For 16 point defects in crystals that contain silicon, the distance to the site's neighbours and change in volume per atom were calculated with PET-OMat-S+D3(BJ), using UPET. The results are given in the table below.

\begin{tabular}{lrrrr}
\hline
crystal & crystal structure & defect & mean distance to neighbours (Å) & change in volume (\%) \\
\hline
Si3Ge4Pb & Pm & 16.7\% Bi & 2.78 & 4.8 \\
CdCuAgSiTe4 & I-4 & Ga-doped, cell of 40 atoms & 2.62 & 0.3 \\
Si3Ge3Sn2 & P3m1 & 25\% In & 2.61 & -0.4 \\
Ti2PdPtSi2 & Pmn2\_1 & Al-doped, cell of 24 atoms & 2.60 & 0.7 \\
SiGe3O8 & P2/m & 12.5\% Cl & 2.58 & 25.9 \\
SiS2 & CdI2 type & 5.56\% Se & 2.42 & 2.3 \\
SiGe2Sn3N8 & Pm & 12.5\% S & 2.35 & 9.5 \\
Y2Si2O7 & P2\_1/c & 25\% Zr & 2.18 & -1.6 \\
Zr3Si5C8 & P-4 & Sb-doped, cell of 32 atoms & 2.16 & 2.6 \\
Si4GeC5 & P3m1 & Sb-doped, cell of 40 atoms & 2.06 & 1.4 \\
SiGeSnN4 & Cc & Nb-doped, cell of 28 atoms & 1.94 & -0.6 \\
Si3Ge3N8 & R3 & O-doped, cell of 28 atoms & 1.88 & 0.2 \\
Si5PbC6 & P3m1 & 16.7\% N & 1.85 & 4.9 \\
Si3N4 & I-43d & Ge-doped, cell of 28 atoms & 1.84 & 1.5 \\
Si3C5 & P-43m & B-doped, cell of 32 atoms & 1.71 & -2.5 \\
SiO2 & C2/c & H-doped, cell of 36 atoms & 1.64 & 2.0 \\
\hline
\end{tabular}

In this table, the distance to the site's neighbours and the change in volume per atom show no clear relation to each other. Although Al-doped Ti2PdPtSi2 and SiGe3O8 with 12.5% Cl share almost the same distance to the site's neighbours (2.60 Å against 2.58 Å), the change in volume per atom of Al-doped Ti2PdPtSi2 is 0.7 % and that of SiGe3O8 with 12.5% Cl is 25.9 %. Taking the 4 crystals that contain carbon as one group, their mean distance to the site's neighbours is 1.95 Å. The remaining crystals have a mean of 2.29 Å. The largest distance to the site's neighbours in the table belongs to Si3Ge4Pb with 16.7% Bi (2.78 Å), and the smallest belongs to H-doped SiO2 (1.64 Å).